Table of maximum zone-centre phonon frequency without LO shift, mean nearest-neighbour distance and refractive index for crystals that contain barium

These are my PBEsol results from VASP 6.6.1 for 9 crystals that contain barium, listing the maximum zone-centre phonon frequency without LO shift, mean nearest-neighbour distance and refractive index of each.

| crystal | structure | max. phonon at Γ, no LO shift (cm⁻¹) | mean nearest-neighbour distance (Å) | long-wavelength refractive index |
|---|---|---|---|---|
| BaS | rock salt | 148 | 3.1654 | 2.250 |
| Ba2CuClO2 | R-3m | 645 | 2.2903 | 1.947 |
| BaCaHf2O6 | P4/mmm | 830 | 2.2217 | 2.147 |
| Ba2ZrTiO6 | Pmm2 | 707 | 2.1393 | 2.322 |
| BaLaAlO4 | I4mm | 597 | 2.1229 | 2.147 |
| BaCaTi2O6 | Amm2 | 788 | 1.9984 | 2.341 |
| BaTi2SnO6 | Imm2 | 782 | 1.9879 | 2.588 |
| BaLi2MgP2O8 | P-3m1 | 1064 | 1.7126 | 1.702 |
| BaTiB2O6 | R-3 | 1217 | 1.5733 | 2.047 |

BaTiB2O6 has the highest maximum zone-centre phonon frequency without LO shift in the table at 1217 cm⁻¹, and BaS has the lowest maximum zone-centre phonon frequency without LO shift at 148 cm⁻¹. As a rough trend, the entries with a larger mean nearest-neighbour distance have a lower maximum zone-centre phonon frequency without LO shift. I'd point to BaCaHf2O6 and BaLaAlO4 as one exception. The mean nearest-neighbour distance is 2.2217 Å for BaCaHf2O6 and 2.1229 Å for BaLaAlO4, while the maximum zone-centre phonon frequency without LO shift is 830 cm⁻¹ for BaCaHf2O6 and 597 cm⁻¹ for BaLaAlO4, so the maximum zone-centre phonon frequency without LO shift of BaCaHf2O6 is higher despite its larger mean nearest-neighbour distance.